Below are calculated values of the mean nearest-neighbour distance and surface energy for 10 films that contain molybdenum, obtained with PET-MAD-S 1.6 in UPET 0.3.1.

| crystal | crystal structure | film | mean nearest-neighbour distance (Å) | surface energy (J/m²) |
|---|---|---|---|---|
| MoP(11-20) | P6_3/mmc | 4.8 Å | 2.378 | 2.227 |
| W2MoN3(010) | Cm | 4.3 Å | 2.067 | 2.315 |
| ZrHf2MoPb2(001) | Immm | 15.1 Å | 2.958 | 0.743 |
| Ti3MoSi2C6(100) | C2 | 4.8 Å | 1.866 | 1.762 |
| TaMoN(101) | P4/nmm | 8.6 Å | 2.117 | 3.360 |
| TiMoN(100) | I-4m2 | 4.2 Å | 2.077 | 2.096 |
| WMo3(010) | Cmmm | 8.9 Å | 2.647 | 3.114 |
| Nb3Mo4(110) | C2/m | 9.2 Å | 2.632 | 2.998 |
| TaWMo(100) | Fmm2 | 6.3 Å | 2.616 | 3.590 |
| WMo3N2(100) | Imm2 | 4.2 Å | 2.094 | 2.163 |

The mean nearest-neighbour distance does not follow the surface energy in any evident way here. The largest mean nearest-neighbour distance in the table belongs to ZrHf2MoPb2(001), at 2.958 Å, while Ti3MoSi2C6(100) has the smallest, at 1.866 Å.